Calculated ionisation energy and minimum direct gap for 14 films with (0001) faces. Method r2SCAN, program VASP 6.6.1. Geometry from a prior relaxation with PBE.

| crystal | crystal structure | film | ionisation energy (eV) | minimum direct gap (eV) |
|---|---|---|---|---|
| SiO2(0001) | P3_221 | 7.4 Å | 8.821 | 4.0 |
| Lu2O3(0001) | P-3m1 | 11.5 Å | 6.957 | 4.6 |
| Al2O3(0001) | R-3c | 8.7 Å | 6.877 | 5.5 |
| In2O3(0001) | R-3c | 9.8 Å | 6.697 | 1.8 |
| Sn3N4(0001) | P6_3/m | 3.5 Å | 6.304 | 1.5 |
| Ge15As2N18(0001) | – | 8 Å, As at the surface | 5.790 | 1.2 |
| MgO(0001) | P6_3/mmc | 12.7 Å | 5.784 | 4.0 |
| Ge3Br(0001) | – | 10 Å, H-capped, Br at the surface | 5.644 | 0.2 |
| Ge4Br(0001) | – | 13 Å, H-capped, Br at the surface | 5.606 | 0.2 |
| Rh2O3(0001) | R-3c | 7.0 Å | 5.055 | 0.6 |
| SiGe(0001) | R-3m | 12.9 Å, H-capped | 4.788 | 1.3 |
| Y2O3(0001) | R-3c | 15.2 Å | 3.634 | 3.0 |
| K3P(0001) | P6_3/mmc | 5.1 Å | 2.001 | 0.5 |
| Li2AgP(0001) | P6_3/mmc | 3.8 Å | 1.899 | 0.3 |

The ionisation energy of Ge15As2N18(0001) (5.790 eV) is close to that of MgO(0001) (5.784 eV), but their minimum direct gap values are 1.2 eV and 4.0 eV. In most rows a higher ionisation energy goes with a larger minimum direct gap. Counterexample: ionisation energy of Ge15As2N18(0001) is higher than that of Y2O3(0001) (5.790 eV, 3.634 eV), yet the minimum direct gap of Ge15As2N18(0001) is smaller (1.2 eV, 3.0 eV). Another exception: the ionisation energy of Ge3Br(0001) is higher than that of SiGe(0001) (5.644 eV vs. 4.788 eV), yet the minimum direct gap of Ge3Br(0001) is smaller (0.2 eV vs. 1.3 eV). The 7 crystals that contain oxygen average 3.4 eV in minimum direct gap. The others average 0.7 eV.